The table lists the density of states near the Fermi level and work function of 12 films that contain gold. All values were calculated with PBEsol in the unnamed code.

| crystal | crystal structure | film | DOS within 0.2 eV of the Fermi level (states/eV per atom) | work function (eV) |
|---|---|---|---|---|
| Au2Ru3(111) | – | 11 Å, Au at the surface | 0.791 | 5.30 |
| CuAu3(311) | Cu3Au type | 7.2 Å | 0.278 | 5.02 |
| AlAu2(001) | I4/mmm | 13.1 Å | 0.265 | 4.92 |
| LiAuAsCl(010) | Pmmn | 11.9 Å | 0.231 | 4.83 |
| BeAu(001) | P2_13 | 9.3 Å | 0.260 | 4.82 |
| Mn2NiAuSb2(11-20) | R3m | 6.4 Å | 0.520 | 4.53 |
| CuAuSn2(11-20) | P312 | 3.7 Å | 0.422 | 4.43 |
| Cu3AuSn4(010) | C2/m | 10.5 Å | 0.352 | 4.40 |
| Ti3Au(111) | Cu3Au type | 13.9 Å | 1.607 | 4.35 |
| TiAu(110) | Pmma | 7.3 Å | 1.075 | 4.14 |
| Zr4AgAu(110) | P4/mmm | 4.6 Å | 1.375 | 4.03 |
| Hf2Au(110) | – | 9 Å, Au at the surface | 1.320 | 3.94 |

Density of states near the Fermi level and work function tend to move in opposite directions. Where the density of states near the Fermi level is higher, the work function is usually smaller. The trend does not hold for Au2Ru3(111) and BeAu(001). Au2Ru3(111) has a higher density of states near the Fermi level than BeAu(001) (0.791 states/eV per atom and 0.260 states/eV per atom). Its work function of 5.30 eV is still larger than the 4.82 eV of BeAu(001). The work function of Au2Ru3(111) is the largest in this set, at 5.30 eV. At the other end, Hf2Au(110) has a work function of 3.94 eV.